### Young's modulus, elastic constant C12 and density of crystals that contain calcium

The following 11 crystals that contain calcium were calculated with PBEsol in VASP 6.6.1, and the table reports their Young's modulus, elastic constant C12 and density.

```
crystal                    Young's modulus (GPa)  C12 (GPa)  density (g/cm³)
CaGeO3 (cubic perovskite)                  308.6        117             5.10
SrCaSn2O6 (Fm-3m)                          228.2         82             5.79
CaPt2 (cubic Laves)                        176.8        118            13.00
CaAl2SnO6 (R-3)                            171.7         93             4.13
Ca2ZnWO6 (Fm-3m)                           140.4        109             5.88
CaMg2SbN (P4/mmm)                          137.8         62             4.07
NaCaO2 (P4/mmm)                             91.2         75             2.96
Ca3AuN (Pm-3m)                              84.8         30             5.06
CaZn2O3 (I-4m2)                             68.2         74             4.52
Ca3Al (Fm-3m)                               40.2         23             2.03
CaMoSe4 (I4_1/a)                            22.1         32             4.71
```

Among the crystals listed, CaGeO3 has the highest Young's modulus, at 308.6 GPa, while CaMoSe4 has the lowest, at 22.1 GPa. There is a general tendency for the elastic constant C12 to increase along with the Young's modulus, with some departures from it. The trend does not hold for SrCaSn2O6 and Ca2ZnWO6. Although the Young's modulus of SrCaSn2O6 is higher (228.2 GPa compared with 140.4 GPa), its elastic constant C12 of 82 GPa is lower than the 109 GPa of Ca2ZnWO6. Ca2ZnWO6 and CaMg2SbN have nearly the same Young's modulus (140.4 GPa and 137.8 GPa) but clearly different elastic constants C12 (109 GPa and 62 GPa).